## Films that contain titanium: density of states near the Fermi level and surface energy

The table below lists density of states near the Fermi level and surface energy for 7 films that contain titanium, calculated with PBE in SIESTA.

```
crystal        crystal structure    film  DOS within 0.2 eV of the Fermi level (states/eV per atom)  surface energy (J/m²)
TiBeB(11-20)               P-6m2   6.6 Å                                                      0.747                  3.520
TiMoC2(10-10)               R-3m   5.3 Å                                                      0.534                  3.217
TiMoN2(11-20)              P-6m2   7.2 Å                                                      0.653                  2.731
TiCu(100)                   Pnma   5.2 Å                                                      1.594                  2.022
ZrTi5N6(100)                C2/m  19.5 Å                                                      0.450                  1.606
ZrHfTiN3(010)               Imm2   9.0 Å                                                      0.456                  1.488
TiCrN2(110)               P4/mmm   4.2 Å                                                      0.405                  1.281
```

Surface energy is highest for TiBeB(11-20) (3.520 J/m²) and lowest for TiCrN2(110) (1.281 J/m²). The table shows a tendency for surface energy to be higher where density of states near the Fermi level is higher.

TiCu(100) and TiMoC2(10-10) run against this tendency. TiCu(100) has the higher density of states near the Fermi level, 1.594 states/eV per atom against 0.534 states/eV per atom, yet its surface energy is lower: 2.022 J/m² against 3.217 J/m². Mean surface energy is 1.776 J/m² for the 4 crystals that contain nitrogen and 2.920 J/m² for the rest.